## Calculated band gaps of crystals of three elements

Using VASP 6.6.1 with DD-PBE0, we calculated the band gaps of 8 crystals of three elements. Here are the numbers. Before these calculations, all structures were relaxed with HSE06+D3. Unlike the other columns, the mean atomic mass is simply worked out from the formula.

```json
[
  {"crystal": "FeC5O5", "structure": "C2/c", "mean atomic mass (u)": 17.81, "band gap (eV)": 6.9},
  {"crystal": "CSO", "structure": "R3m", "mean atomic mass (u)": 20.02, "band gap (eV)": 8.5},
  {"crystal": "ScSiS3", "structure": "P-31m", "mean atomic mass (u)": 33.84, "band gap (eV)": 2.1},
  {"crystal": "SeCO", "structure": "R3m", "mean atomic mass (u)": 35.66, "band gap (eV)": 7.3},
  {"crystal": "TeCO", "structure": "R3m", "mean atomic mass (u)": 51.87, "band gap (eV)": 5.4},
  {"crystal": "ScSiSe3", "structure": "P-31m", "mean atomic mass (u)": 61.99, "band gap (eV)": 2.0},
  {"crystal": "GaHgCl4", "structure": "P-1", "mean atomic mass (u)": 68.69, "band gap (eV)": 5.1},
  {"crystal": "ScSiTe3", "structure": "P-31m", "mean atomic mass (u)": 91.17, "band gap (eV)": 1.1}
]
```

Looking at the band gap, CSO comes out on top with 8.5 eV, and ScSiTe3 comes last with 1.1 eV. Broadly speaking, the crystals whose band gap is larger are the ones whose mean atomic mass is lower. One exception is TeCO compared with ScSiS3: TeCO has the larger band gap of the two (5.4 eV against 2.1 eV), yet its mean atomic mass is higher (51.87 u against 33.84 u). Among the 3 crystals that contain silicon, the mean band gap comes to 1.7 eV. The other crystals reach a mean of 6.6 eV.